Calculations with rev-vdW-DF2 in VASP 6.6.1 give the mean nearest-neighbour distance and Fermi velocity of 12 crystals that contain tin. The table collects the results. Unlike the other columns, the mean atomic mass requires no calculation. The formula determines it.

| crystal | mean nearest-neighbour distance (Å) | mean Fermi velocity (×10⁵ m/s) | mean atomic mass (u) |
|---|---|---|---|
| ZnSnS2 (P4mm) | 2.510 | 4.254 | 62.05 |
| CuSnO2 (Pm) | 2.042 | 3.505 | 53.56 |
| ZnSnN2 (P-6m2) | 2.033 | 2.900 | 53.03 |
| HgSnTeS (Amm2) | 2.813 | 7.084 | 119.74 |
| TiNi2Sn (Heusler) | 2.634 | 3.080 | 70.99 |
| SiSn2C (R3m) | 2.163 | 6.952 | 69.38 |
| CuAu2Sn (P-6m2) | 2.668 | 9.248 | 144.05 |
| BeSnTeC (R3m) | 2.109 | 7.023 | 66.83 |
| CdSnTe2 (P4mm) | 2.968 | 4.610 | 121.58 |
| GeSnTe2 (P4mm) | 2.987 | 5.144 | 111.63 |
| GeSnC2 (R3m) | 2.043 | 4.225 | 53.84 |
| SnS (NiAs type) | 2.929 | 5.538 | 75.38 |

Of all entries, CuAu2Sn has the highest Fermi velocity (9.248 ×10⁵ m/s). At the other end stands ZnSnN2, with 2.900 ×10⁵ m/s. The mean atomic mass and the Fermi velocity tend to rise together. Where the mean atomic mass is higher, the Fermi velocity is mostly higher too. Compare CdSnTe2 and BeSnTeC. The mean atomic mass of CdSnTe2 is higher, at 121.58 u against 66.83 u. Yet its Fermi velocity is lower: 4.610 ×10⁵ m/s against 7.023 ×10⁵ m/s. Another exception appears when TiNi2Sn is compared with ZnSnS2. TiNi2Sn has a higher mean atomic mass (70.99 u against 62.05 u). Its Fermi velocity is still lower (3.080 ×10⁵ m/s against 4.254 ×10⁵ m/s).